Table of formation energy and volume per atom for crystals that contain titanium

The data set covers 12 crystals that contain titanium. For each of them the formation energy and volume per atom were calculated in VASP 6.6.1 with PBE+rVV10L, and the results are listed in the table.

| crystal | formation energy (eV/atom) | volume per atom (Å³) |
|---|---|---|
| Sr2HfTiO6 (P4mm) | -3.3243 | 13.15 |
| Ba2TiRuO6 (Fm-3m) | -2.5679 | 12.87 |
| Sr2TiRuO6 (I4/m) | -2.5661 | 12.14 |
| PbTiO3 (cubic perovskite) | -2.3966 | 12.30 |
| Ti2N2O (Cmc2_1) | -1.8645 | 16.53 |
| TiRuPb2O6 (I4/m) | -1.7335 | 12.27 |
| TiTeO (P3m1) | -1.7119 | 18.91 |
| Li2TiCu2S4 (Cm) | -1.0019 | 18.46 |
| TiSnS4 (Imma) | -0.8523 | 21.78 |
| TiMoSe4 (Imma) | -0.7079 | 20.79 |
| TiWTe2Se2 (P3m1) | -0.5275 | 23.85 |
| TiWGe (I4mm) | -0.2176 | 15.58 |

Among the crystals listed, the highest formation energy belongs to TiWGe (-0.2176 eV/atom) and the lowest formation energy to Sr2HfTiO6 (-3.3243 eV/atom). The formation energies and volumes per atom in the table broadly rise together, so that a crystal with a higher formation energy usually also has a larger volume per atom.

An example that runs the other way is TiRuPb2O6, whose formation energy of -1.7335 eV/atom is higher than the -3.3243 eV/atom of Sr2HfTiO6, while its volume per atom, 12.27 Å³, is smaller than the 13.15 Å³ found for Sr2HfTiO6. Splitting the table into the 7 crystals that contain oxygen and all others gives mean formation energies of -2.3093 eV/atom and -0.6614 eV/atom, respectively. Calculations of this kind do not show whether all of these crystals can actually be made, and some of them exist only on paper.